Fermi velocity and c-axis product of resistivity and mean free path for a set of crystals of space group I4/mmm

In this table, 11 crystals of space group I4/mmm appear with their Fermi velocity and c-axis product of resistivity and mean free path. None of the numbers were measured. All were calculated with PBEsol in VASP.

\begin{tabular}{lrr}
\hline
crystal & mean Fermi velocity (×10⁵ m/s) & c-axis product of resistivity and mean free path (×10⁻¹⁶ Ω m²) \\
\hline
InCuAu2 & 13.240 & 7.87 \\
AlIn3 & 12.245 & 6.79 \\
MnAu2 & 8.044 & 13.37 \\
LaSi2 & 6.450 & 11.49 \\
TaAl2Ru & 4.371 & 6.67 \\
Pt3W & 4.204 & 14.54 \\
Ta2AlRu & 4.075 & 8.85 \\
Ni3Sn & 4.036 & 6.08 \\
HfF2 & 3.768 & 5.25 \\
MgPd3 & 2.811 & 22.02 \\
TiAu2 & 2.049 & 32.78 \\
\hline
\end{tabular}

At the top end of the c-axis product of resistivity and mean free path range stands TiAu2 with 32.78 ×10⁻¹⁶ Ω m². The bottom end is HfF2 with 5.25 ×10⁻¹⁶ Ω m². As far as this table goes, c-axis product of resistivity and mean free path does not follow Fermi velocity in any clear way. A mean c-axis product of resistivity and mean free path of 18.01 ×10⁻¹⁶ Ω m² is found for the 3 crystals that contain gold, and one of 10.21 ×10⁻¹⁶ Ω m² for all others.